## Results for crystals that contain titanium: Young's modulus and mean nearest-neighbour distance

For 9 crystals that contain titanium we calculated Young's modulus and mean nearest-neighbour distance with PBEsol, using VASP, and collected the results in the table.

```
crystal                 Young's modulus (GPa)  mean nearest-neighbour distance (Å)
TiC (rock salt)                        461.02                               2.1473
Ba2TiTaO6 (P4/mmm)                     274.70                               2.1679
TiSi2 (Cmcm)                           274.21                               2.4862
TiTaW2 (Cmm2)                          203.49                               2.7174
ZrTiNi2Sn2 (P-4m2)                     191.52                               2.5795
TiAlRuW (F-43m)                        175.01                               2.6780
TiAlCu (P3m1)                          122.68                               2.6563
TiSi (NiAs type)                       102.57                               2.5560
Cs2TiAg2Te4 (P4_2/mcm)                  29.85                               2.9297
```

Cs2TiAg2Te4 tops the table in mean nearest-neighbour distance with 2.9297 Å, while TiC comes last with 2.1473 Å. In most pairs, the crystal with the larger mean nearest-neighbour distance has the lower Young's modulus. The tendency does not hold for TiTaW2 and TiSi. The mean nearest-neighbour distance of TiTaW2 is larger, at 2.7174 Å against 2.5560 Å, but its Young's modulus is higher: 203.49 GPa against 102.57 GPa.